### Volume per atom and net spin moment per atom outside the frozen 4f shells of crystals of space group C2/m, a worked exercise

Consider the following 7 crystals of space group C2/m. Their volume per atom and net spin moment per atom outside the frozen 4f shells were calculated using VASP at the PBE level, and the results are given in the table. Unlike the other columns, the mean atomic mass needs no calculation beyond the formula itself.

```
crystal       volume per atom (Å³)  net moment per atom, without frozen 4f (μB)  mean atomic mass (u)
Tb2CoSi2                      19.0                                         0.00                    87
Tb2FeSi2                      19.1                                         0.00                    86
Sm3Ni7As2P2                   15.2                                         0.00                    77
Tm4Mn2FeC6                    13.9                                         0.00                    70
Dy2Fe15Co2C                   12.9                                         1.74                    65
Nd2Fe13Co4B2                  13.0                                         1.58                    61
SmAl9Fe3                      15.3                                         0.26                    43
```

As a general tendency, where the volume per atom is larger, the net spin moment per atom outside the frozen 4f shells is smaller. Compare SmAl9Fe3 with Tm4Mn2FeC6. The volume per atom of SmAl9Fe3 is larger (15.3 Å³ against 13.9 Å³), while its net spin moment per atom outside the frozen 4f shells is larger (0.26 μB against 0.00 μB). No crystal in the table exceeds the volume per atom of Tb2FeSi2, which is 19.1 Å³, and none falls below that of Dy2Fe15Co2C, which is 12.9 Å³.